Values of density of states near the Fermi level and maximum atomic spin moment obtained for point defects in crystals that contain cobalt

For 10 point defects in crystals that contain cobalt, the density of states near the Fermi level and maximum atomic spin moment were calculated with PBEsol using GPAW, and the results are given in the following table.

```
crystal	crystal structure	defect	DOS within 0.4 eV of the Fermi level (states/eV per atom)	max. spin moment of an atom (μB)
CoCu	R-3m	6.25% Al	0.940	1.58
YCo5	P6/mmm	10% Cu	1.327	1.43
Fe2Co6NiSi3	P-3m1	11.1% Ge	0.842	2.72
FeCo	P3m1	8.33% Ni	1.410	2.19
ZnCoO2	R-3m	Cr-doped, cell of 28 atoms	0.471	2.65
MnFeCo3Ni3	P4mm	8.33% Ir	1.177	2.63
Fe3Co	P4/mmm	25% Mn	0.902	2.38
Al2CoAg	P4/mmm	25% Ge, −2.4% biaxial strain in the (001) plane	0.468	0.54
Co4SiGe	Pmc2_1	12.5% Fe	1.035	1.30
Al3CoCu2	P4/mmm	Cu vacancy, cell of 23 atoms	0.320	0.58
```

Of the crystals in the table, FeCo with 8.33% Ni had the highest density of states near the Fermi level, at 1.410 states/eV per atom, and the Cu vacancy in Al3CoCu2 the lowest, at 0.320 states/eV per atom. No clear relation between the maximum atomic spin moment and the density of states near the Fermi level was apparent in this table. For the 4 crystals in the table that contain iron, the density of states near the Fermi level averaged 1.083 states/eV per atom. The remaining crystals averaged 0.760 states/eV per atom. The density of states near the Fermi level of Cr-doped ZnCoO2 was 0.471 states/eV per atom and that of MnFeCo3Ni3 with 8.33% Ir was 1.177 states/eV per atom, a clear difference, while their maximum atomic spin moment was nearly equal at 2.65 μB and 2.63 μB.